### Computed net spin moment per atom and mean nearest-neighbour distance for a set of crystals that contain aluminium

Below we give the net spin moment per atom and mean nearest-neighbour distance for 11 crystals that contain aluminium, as calculated with PBE in VASP. We derive the mean atomic mass from each formula, independently of the calculations. These calculations do not show whether all of these crystals can be made, and some of them exist only on paper.

```
crystal     structure  net moment per atom (μB)  mean atomic mass (u)  mean nearest-neighbour distance (Å)
Sc2TiAlO6         R32                       0.1                 26.08                                1.874
La2TiAl3O9       Cmmm                       0.1                 36.71                                2.005
Y3Ti2AlO9       P-3m1                       0.1                 35.56                                2.025
Cr4AlAgS8       F-43m                       0.9                 42.81                                2.348
AlNi5            C2/m                       0.1                 53.41                                2.498
Zr3AlCo8          R3m                       0.4                 64.34                                2.522
Al2CoIr        P4/mmm                       0.1                 76.28                                2.523
AlCo2Ag         P-6m2                       0.5                 63.18                                2.527
Al3CoPtRu        P4mm                       0.0                 72.67                                2.548
EuAl2Si2        P-3m1                       1.4                 52.42                                2.627
VAlSb          P3_112                       0.1                 66.56                                2.755
```

VAlSb has the largest mean nearest-neighbour distance in the table (2.755 Å), and Sc2TiAlO6 has the smallest mean nearest-neighbour distance (1.874 Å). The mean nearest-neighbour distance and the mean atomic mass follow a common trend: where the mean nearest-neighbour distance is larger, the mean atomic mass is usually higher too. Compared with Zr3AlCo8, EuAl2Si2 has a larger mean nearest-neighbour distance (2.627 Å against 2.522 Å), yet a lower mean atomic mass (52.42 u against 64.34 u), contrary to the trend. Although the mean nearest-neighbour distance of AlNi5 (2.498 Å) is close to that of Al2CoIr (2.523 Å), their mean atomic mass differs clearly, at 53.41 u and 76.28 u.